We calculated the band gap, electron affinity and ionisation energy of 11 films that contain sulfur with WC, using SIESTA 5.4.2. The results are listed below. Structure relaxation was done separately, with PBEsol, before these runs.

| crystal | crystal structure | film | band gap (eV) | electron affinity (eV) | ionisation energy (eV) |
|---|---|---|---|---|---|
| ZrHgS3(11-20) | R-3c | 9.9 Å | 1.059 | 5.006 | 6.1 |
| CdHgTeS(11-20) | P3m1 | 4.4 Å | 2.294 | 3.196 | 5.5 |
| KBiS2(11-20) | – | 10 Å, K at the surface | 1.174 | 3.050 | 4.2 |
| AgAuS(100) | Cmcm | 6.7 Å | 1.068 | 4.105 | 5.2 |
| La2SO2(11-20) | P-3m1 | 8.0 Å | 2.477 | 1.460 | 3.9 |
| PdSeS(100) | Pca2_1 | 5.8 Å | 0.720 | 4.734 | 5.5 |
| HgS(110) | zinc blende | 8.4 Å | 1.004 | 4.375 | 5.4 |
| Pb2SeS(11-20) | R-3m | 8.5 Å | 1.146 | 3.390 | 4.5 |
| Rb2K3Bi5S10(11-20) | – | 10 Å, Rb at the surface | 1.202 | 2.792 | 4.0 |
| PbS(001) | rock salt | 11.8 Å | 1.205 | 3.182 | 4.4 |
| CdSbS2Br(010) | C2/m | 3.9 Å | 2.468 | 3.766 | 6.2 |

There is a tendency for the band gap to be smaller when the electron affinity is larger. The tendency does not hold for CdSbS2Br(010) and KBiS2(11-20). Although CdSbS2Br(010) has a larger electron affinity (3.766 eV against 3.050 eV), its band gap of 2.468 eV is larger than the 1.174 eV of KBiS2(11-20).

Of all entries, La2SO2(11-20) has the largest band gap (2.477 eV) and PdSeS(100) the smallest band gap (0.720 eV). With an electron affinity of 3.196 eV for CdHgTeS(11-20) and 3.182 eV for PbS(001), the two are close, yet their band gaps differ: 2.294 eV against 1.205 eV.